Calculations with vdW-DF-cx, carried out in VASP 6.6.1, gave the density of states near the Fermi level and maximum atomic spin moment of 6 crystals of four elements shown in the table. These calculations were performed on structures previously relaxed with r2SCAN.

```
crystal     structure  DOS within 0.2 eV of the Fermi level (states/eV per atom)  max. spin moment of an atom (μB)
Sr2HfRuO6        C2/m                                                       0.29                              1.38
HfCoCu2Se4      I-42m                                                       0.35                              2.10
HfTiCrN3         Imm2                                                       0.36                              2.30
CoCu2SnSe4      I-42m                                                       0.45                              2.02
TiCoCu2Se4      I-42m                                                       0.48                              2.06
CoCu2PbSe4      I-42m                                                       0.55                              1.85
```

Within this table, the density of states near the Fermi level could not be predicted from the maximum atomic spin moment.